### Computed mean nearest-neighbour distance, minimum direct gap and onset of strong absorption of selected crystals that contain nitrogen

This table gives calculated values of the mean nearest-neighbour distance, minimum direct gap and onset of strong absorption for 12 crystals that contain nitrogen. All calculations were carried out with PBEsol in VASP 6.6.1.

| crystal | structure | mean nearest-neighbour distance (Å) | minimum direct gap (eV) | onset of absorption above 10 per μm (eV) |
|---|---|---|---|---|
| SiN2 | Pa-3 | 1.61 | 5.7 | 6.01 |
| Al7InN8 | P-3m1 | 2.03 | 3.8 | 4.88 |
| SiC2N4 | Pn-3m | 1.28 | 4.2 | 4.33 |
| Si5SnN8 | Pm | 1.75 | 3.1 | 4.26 |
| Mg3BN3 | P4/mmm | 1.76 | 0.4 | 3.28 |
| Sc3GaN4 | P-43m | 2.03 | 1.9 | 3.22 |
| YScC3N6 | Cm | 1.41 | 2.2 | 3.11 |
| CuCSN | P6_3mc | 1.47 | 2.3 | 3.07 |
| CuSeCN | P6_3mc | 1.51 | 1.8 | 3.07 |
| CuTeCN | P6_3mc | 1.57 | 1.4 | 2.70 |
| ScInC3N6 | Cm | 1.40 | 1.8 | 2.59 |
| Al2AsN | Cm | 2.08 | 1.6 | 2.52 |

The onset of strong absorption ranges from 2.52 eV for Al2AsN to 6.01 eV for SiN2. If the crystals are compared in pairs, the one with the higher onset of strong absorption usually also has the larger minimum direct gap.

The trend does not hold everywhere. Compare Mg3BN3 and CuCSN, with an onset of strong absorption of 3.28 eV and 3.07 eV respectively. Although Mg3BN3 has the higher onset of strong absorption, its minimum direct gap of 0.4 eV is smaller than the 2.3 eV found for CuCSN. Averaged over the 3 crystals that contain silicon, the onset of strong absorption is 4.87 eV. The remaining crystals average 3.16 eV.